# Point defects in crystals that contain aluminium: change in volume per atom and distance to the site's neighbours

The numbers in this table are calculated, not measured: change in volume per atom and distance to the site's neighbours for 6 point defects in crystals that contain aluminium, from PBEsol runs in SIESTA.

| crystal | crystal structure | defect | change in volume (%) | mean distance to neighbours (Å) |
|---|---|---|---|---|
| AlInAs2 | R3m | 25% Sn | 4.819 | 2.7906 |
| AlGaAg2O4 | P-3m1 | Zn-doped, cell of 32 atoms | 1.156 | 2.0540 |
| Al3Cu4Ru3 | Pm | 12.5% Pd | 1.671 | 2.6606 |
| AlGaBiAs | I2_12_12_1 | 25% Si, +2% biaxial strain in the (001) plane | -0.404 | 2.5930 |
| InAlSb2 | R3m | 14.3% Cd, −1% biaxial strain in the (0001) plane | 0.512 | 2.7788 |
| YAl3 | Cu3Au type | 25% Ca | 0.401 | 2.9922 |

There is no obvious pattern linking change in volume per atom to distance to the site's neighbours among these crystals. The change in volume per atom runs from -0.404 % for AlGaBiAs with 25% Si up to 4.819 % for AlInAs2 with 25% Sn.